We calculated the net spin moments per atom of 7 crystals that contain nitrogen with PBE, using GPAW, and collected the results in this table. The crystal structures were relaxed with PBEsol before these calculations. Unlike the other columns, the mean atomic mass is simply worked out from each formula.

```
crystal	structure	net moment per atom (μB)	mean atomic mass (u)
Mn3PdN	Pm-3m	1.7	57.05
TiCrN2	P4/mmm	0.6	31.97
NbRuBr2N2	P-6m2	0.6	63.63
ZrCrCN	R3m	0.6	42.31
ScInCo6N2	P4/mmm	0.5	54.14
Ti7CrN8	P-3m1	0.1	31.20
MnSiN2	Pna2_1	0.0	27.76
```

- Among these, Mn3PdN has the largest net spin moment per atom (1.7 μB) and MnSiN2 has the smallest net spin moment per atom (0.0 μB).
- Crystals with a larger net spin moment per atom tend to have a higher mean atomic mass as well.
- Compare TiCrN2 with ScInCo6N2. Although the net spin moment per atom of TiCrN2 is larger (0.6 μB against 0.5 μB), its mean atomic mass is lower, at 31.97 u against 54.14 u.